The table below gives calculated values of the effective electron mass, mean nearest-neighbour distance, density and minimum direct gap for 13 crystals that contain calcium. All calculations used rev-vdW-DF2 as implemented in CP2K.

```json
[
  {"crystal": "CaTiO3 (P4mm)", "electron mass (mₑ)": 0.630, "mean nearest-neighbour distance (Å)": 2.00, "density (g/cm³)": 3.822, "minimum direct gap (eV)": 2.767},
  {"crystal": "CaAlSiH (P3m1)", "electron mass (mₑ)": 0.346, "mean nearest-neighbour distance (Å)": 2.09, "density (g/cm³)": 2.321, "minimum direct gap (eV)": 1.252},
  {"crystal": "CaSb2O6 (P-31m)", "electron mass (mₑ)": 0.366, "mean nearest-neighbour distance (Å)": 2.09, "density (g/cm³)": 4.985, "minimum direct gap (eV)": 2.236},
  {"crystal": "CaF2 (fluorite)", "electron mass (mₑ)": 0.554, "mean nearest-neighbour distance (Å)": 2.37, "density (g/cm³)": 3.148, "minimum direct gap (eV)": 7.292},
  {"crystal": "CaO (rock salt)", "electron mass (mₑ)": 0.553, "mean nearest-neighbour distance (Å)": 2.41, "density (g/cm³)": 3.325, "minimum direct gap (eV)": 4.070},
  {"crystal": "Ca4P2O (I4/mmm)", "electron mass (mₑ)": 0.270, "mean nearest-neighbour distance (Å)": 2.53, "density (g/cm³)": 2.608, "minimum direct gap (eV)": 1.480},
  {"crystal": "CaZn2P2 (P-3m1)", "electron mass (mₑ)": 0.313, "mean nearest-neighbour distance (Å)": 2.54, "density (g/cm³)": 4.019, "minimum direct gap (eV)": 0.943},
  {"crystal": "Rb2Ca2BrCl5 (Cmmm)", "electron mass (mₑ)": 0.405, "mean nearest-neighbour distance (Å)": 2.89, "density (g/cm³)": 2.662, "minimum direct gap (eV)": 4.541},
  {"crystal": "Ca2Bi2Se5 (P-3m1)", "electron mass (mₑ)": 0.184, "mean nearest-neighbour distance (Å)": 2.93, "density (g/cm³)": 5.815, "minimum direct gap (eV)": 0.750},
  {"crystal": "SrCaAsI (Pmm2)", "electron mass (mₑ)": 0.250, "mean nearest-neighbour distance (Å)": 2.94, "density (g/cm³)": 3.077, "minimum direct gap (eV)": 0.964},
  {"crystal": "CaSe (rock salt)", "electron mass (mₑ)": 0.380, "mean nearest-neighbour distance (Å)": 2.96, "density (g/cm³)": 3.816, "minimum direct gap (eV)": 2.908},
  {"crystal": "CaMg2Sb2 (P-3m1)", "electron mass (mₑ)": 0.268, "mean nearest-neighbour distance (Å)": 2.96, "density (g/cm³)": 3.798, "minimum direct gap (eV)": 1.256},
  {"crystal": "Ca3Te2Se (P-6m2)", "electron mass (mₑ)": 0.454, "mean nearest-neighbour distance (Å)": 3.10, "density (g/cm³)": 4.142, "minimum direct gap (eV)": 2.519}
]
```

There is a clear tendency for the minimum direct gap to be larger in crystals whose effective electron mass is larger. Exceptions do occur. CaTiO3 has a larger effective electron mass than Rb2Ca2BrCl5 (0.630 mₑ against 0.405 mₑ), yet its minimum direct gap is smaller (2.767 eV against 4.541 eV). It should be kept in mind that calculations of this kind say nothing about whether all of these crystals can be made. Several exist only on paper.